**Table of mean nearest-neighbour distance, surface energy and work function: films that contain silicon**

I ran PBE calculations in VASP for 10 films that contain silicon and collected their mean nearest-neighbour distance, surface energy and work function in the table below.

| crystal | crystal structure | film | mean nearest-neighbour distance (Å) | surface energy (J/m²) | work function (eV) |
|---|---|---|---|---|---|
| VCoSi(110) | half-Heusler | 7.7 Å | 2.269 | 2.7 | 4.4 |
| WSi2(001) | I4/mmm | 3.9 Å | 2.533 | 2.4 | 4.5 |
| WMoSi4(110) | C2/m | 8.9 Å | 2.556 | 2.2 | 5.0 |
| HfPtSi(001) | Pnma | 3.8 Å | 2.492 | 2.1 | 3.6 |
| Ru2SiGe(001) | P2_1 | 4.8 Å | 2.448 | 2.0 | 4.6 |
| TiTaSiGe(100) | Pmmn | 5.4 Å | 2.560 | 1.9 | 4.2 |
| PtIrSi2(010) | P2_1/m | 7.2 Å | 2.358 | 1.8 | 4.8 |
| NiRuSi2(100) | P2_1 | 13.8 Å | 2.379 | 1.8 | 4.4 |
| CoNi4Si10(100) | C2/m | 11.0 Å | 2.309 | 1.4 | 4.8 |
| ZrPtSi2(100) | Pmn2_1 | 12.3 Å | 2.555 | 1.1 | 4.1 |

Set side by side, the mean nearest-neighbour distances and work functions of these crystals show no clear pattern. I get the largest work function for WMoSi4(110), at 5.0 eV, and the smallest work function for HfPtSi(001), at 3.6 eV.